Band gap and effective electron mass of crystals that contain chlorine

Here are band gap and effective electron mass of 6 crystals that contain chlorine. Every number comes from an LDA calculation in VASP 6.6.1. The structures had been relaxed with r2SCAN beforehand.

```
crystal	band gap (eV)	electron mass (mₑ)
PbCl2 (P4_2/mnm)	2.82	0.6
CsTlCl3 (Fm-3m)	0.89	0.3
CsCdCl3 (cubic perovskite)	1.47	0.2
CsCdBrCl2 (P4/mmm)	1.04	0.2
CsCdBr2Cl (P4/mmm)	0.73	0.2
Cs2Cd2Br5Cl (I4/mmm)	0.61	0.1
```

In most cases, the crystal with the larger band gap also has the larger effective electron mass. Compare CsCdCl3 with CsTlCl3: band gap 1.47 eV against 0.89 eV, so CsCdCl3 has the larger band gap. Its effective electron mass, 0.2 mₑ, is still smaller than the 0.3 mₑ of CsTlCl3. Of all entries, PbCl2 has the largest band gap, at 2.82 eV. Cs2Cd2Br5Cl has the smallest, at 0.61 eV.